### The volume per atom and effective electron mass of crystals of four elements

The table below lists the volume per atom and effective electron mass of 8 crystals of four elements, all calculated with r2SCAN in the unnamed plane-wave code.

```
crystal	structure	volume per atom (Å³)	electron mass (mₑ)
YAlSi2O7	C2	10.9	0.524
Na2TaAsO6	R-3	10.5	0.450
ZnCd3Te2Se2	Fmm2	30.2	0.095
Sr2TiPbO6	I4/m	13.2	0.395
Ba2Hf2S3O3	Fmmm	19.6	0.331
ZnCd2HgSe4	Cm	27.4	0.071
KScZr2O6	Amm2	14.1	1.637
NaMgGaO3	C2/c	11.6	0.352
```

The effective electron mass spans a range from 0.071 mₑ for ZnCd2HgSe4 up to 1.637 mₑ for KScZr2O6. A larger volume per atom mostly goes together with a smaller effective electron mass in this table, although some crystals depart from this. Exceptions exist, and KScZr2O6 and Na2TaAsO6 provide one. Although KScZr2O6 has the larger volume per atom of the two, 14.1 Å³ against 10.5 Å³, its effective electron mass of 1.637 mₑ is larger than that of Na2TaAsO6, 0.450 mₑ.